### Calculated net spin moment per atom, mean nearest-neighbour distance and band gap for crystals that contain sodium

Using VASP with PBEsol, the net spin moment per atom, mean nearest-neighbour distance and band gap were calculated for 7 crystals that contain sodium, and the results are collected in the table below. It should be said that the mean atomic mass is taken from the formula and not from the calculations.

<table>
<tr><th>crystal</th><th>net moment per atom (μB)</th><th>mean nearest-neighbour distance (Å)</th><th>mean atomic mass (u)</th><th>band gap (eV)</th></tr>
<tr><td>Na3MnPCO7 (P2_1/m)</td><td>0.4</td><td>1.691</td><td>21</td><td>1.99</td></tr>
<tr><td>Na2ReCl6 (Fm-3m)</td><td>0.3</td><td>2.573</td><td>49</td><td>0.61</td></tr>
<tr><td>Na2HfVO4 (P4/mmm)</td><td>0.2</td><td>2.113</td><td>42</td><td>0.00</td></tr>
<tr><td>Na3CoF6 (Fm-3m)</td><td>0.4</td><td>2.117</td><td>24</td><td>0.00</td></tr>
<tr><td>NaCrF4 (Cmmm)</td><td>0.5</td><td>1.952</td><td>25</td><td>1.25</td></tr>
<tr><td>NaTlNiF4 (I4mm)</td><td>0.3</td><td>2.136</td><td>52</td><td>0.58</td></tr>
<tr><td>NaNiTe2 (C2/c)</td><td>0.1</td><td>2.660</td><td>84</td><td>0.00</td></tr>
</table>

Among these crystals, the mean nearest-neighbour distance is largest for NaNiTe2 (2.660 Å) and smallest for Na3MnPCO7 (1.691 Å). Crystals with a larger mean nearest-neighbour distance mostly have a higher mean atomic mass as well, although this is a tendency and not a strict rule. An exception is Na2ReCl6: its mean nearest-neighbour distance is larger than that of NaTlNiF4 (2.573 Å against 2.136 Å), yet its mean atomic mass is lower (49 u against 52 u). Although the mean nearest-neighbour distance of Na3CoF6 (2.117 Å) is almost equal to that of NaTlNiF4 (2.136 Å), the mean atomic mass differs clearly: 24 u against 52 u.